Calculations with PBEsol in VASP 6.6.1 gave the density, formation energy and volume per atom of the 12 crystals of space group R3m shown below. Unlike the other columns, the mean atomic mass requires no calculation, only the formula.

| crystal | density (g/cm³) | formation energy (eV/atom) | mean atomic mass (u) | volume per atom (Å³) |
|---|---|---|---|---|
| Hg4Te3Se | 7.91 | -0.149 | 158.02 | 33.2 |
| Cd3HgSe4 | 6.23 | -0.468 | 106.71 | 28.4 |
| Al2In2BiAs3 | 5.41 | -0.147 | 89.67 | 27.5 |
| AlIn4As2P3 | 4.76 | -0.236 | 72.90 | 25.4 |
| Al2In3P5 | 3.94 | -0.325 | 55.33 | 23.3 |
| ScInS2 | 4.30 | -1.330 | 55.97 | 21.6 |
| MgZr2PbO6 | 5.89 | -2.716 | 50.99 | 14.4 |
| ScAlN2 | 3.36 | -1.500 | 24.99 | 12.4 |
| Co2CuAg | 9.74 | 0.215 | 72.32 | 12.3 |
| BaTa3O6 | 10.55 | -2.304 | 77.62 | 12.2 |
| Ti2Si3C5 | 3.52 | -0.164 | 24.00 | 11.3 |
| MgSiN2 | 3.08 | -0.959 | 20.10 | 10.9 |

At the two ends of the range in density stand BaTa3O6, with 10.55 g/cm³, and MgSiN2, with 3.08 g/cm³. A higher mean atomic mass generally goes with a higher density. The trend does not hold for Al2In2BiAs3 against Co2CuAg. Although Al2In2BiAs3 has a higher mean atomic mass, 89.67 u compared with 72.32 u, its density of 5.41 g/cm³ is lower than the 9.74 g/cm³ of Co2CuAg. Al2In2BiAs3 is less dense than Co2CuAg even though its atoms are heavier. The reason is the volume per atom: 27.5 Å³ for Al2In2BiAs3 against 12.3 Å³ for Co2CuAg. Density equals the mean atomic mass divided by this volume. Hg4Te3Se and BaTa3O6 form a further exception. Although Hg4Te3Se has a higher mean atomic mass (158.02 u, compared with 77.62 u for BaTa3O6), its density is lower: 7.91 g/cm³, compared with 10.55 g/cm³. With a volume per atom of 33.2 Å³ against 12.2 Å³ for BaTa3O6, Hg4Te3Se is the less dense of the two. Its heavier atoms do not offset this. Density is the ratio of mean atomic mass to volume per atom.